Formation energy, net spin moment per atom and volume per atom for a set of crystals that contain gadolinium

This table holds calculated formation energy, net spin moment per atom and volume per atom for 20 crystals that contain gadolinium. The method is PBE+U, the program VASP 6.6.1. The formula alone fixes the mean atomic mass, so it is not a result of the calculations.

```
crystal        structure  formation energy (eV/atom)  net moment per atom (μB)  mean atomic mass (u)  volume per atom (Å³)
Gd2Mn3Fe12Cu2       R-3m                       0.054                       0.2                    67                 13.34
Na3Gd3ZnSb4       Cmc2_1                      -0.648                       0.7                    99                 28.59
Gd3In2Pd6Sn3        Pmmn                      -0.727                       1.6                   121                 21.22
GdVO3             P2_1/c                      -3.241                       0.0                    51                 11.96
Gd2Ag2Pb          P4/mbm                      -0.340                       2.9                   147                 25.60
Gd2Ni12As4P3         P-6                      -0.620                       0.0                    67                 13.36
Gd2TlSi3            Fddd                      -0.311                       0.0                   101                 22.30
La3GdAsP7             Cc                      -1.081                       0.6                    72                 22.79
Gd4MgCo            F-43m                      -0.109                       5.0                   119                 27.24
La2Gd2Ni3O10      I4/mmm                      -2.620                       1.1                    55                 11.99
Gd6Zn4Pd13         Im-3m                      -0.799                       1.9                   113                 19.20
RbGdPdO3            C2/m                      -2.286                       1.2                    66                 16.54
GdAlPd2             Pnma                      -0.885                       1.8                    99                 19.02
Gd2HgSi3          P6/mmm                      -0.465                       0.0                   100                 21.11
La5Gd3Ir2Pb2       F-43m                      -0.522                       0.0                   164                 30.41
Ba3Gd2WO9           Immm                      -3.226                       0.9                    70                 16.50
Gd3Si2BrO8          Ima2                      -3.550                       1.5                    53                 14.61
Gd2NiPtO6         P2_1/c                      -2.521                       1.6                    66                 12.06
Rb2NaGdF6           I4/m                      -3.562                       0.7                    47                 18.68
Ca4GdAu2             P-1                      -0.515                       0.0                   102                 31.52
```

The highest formation energy in the table belongs to Gd2Mn3Fe12Cu2, 0.054 eV/atom, the lowest to Rb2NaGdF6, -3.562 eV/atom. Formation energy and mean atomic mass tend to rise together, with a higher formation energy mostly paired with a higher mean atomic mass. Gd2Mn3Fe12Cu2 and Gd3In2Pd6Sn3 run against this: Gd2Mn3Fe12Cu2 has the higher formation energy (0.054 eV/atom against -0.727 eV/atom), yet its mean atomic mass is lower (67 u against 121 u). For the 6 crystals that contain oxygen, the mean formation energy is -2.907 eV/atom. For the rest it is -0.752 eV/atom. For La5Gd3Ir2Pb2, formation energy -0.522 eV/atom and mean atomic mass 164 u, for Ca4GdAu2, -0.515 eV/atom and 102 u: close in formation energy, clearly apart in mean atomic mass.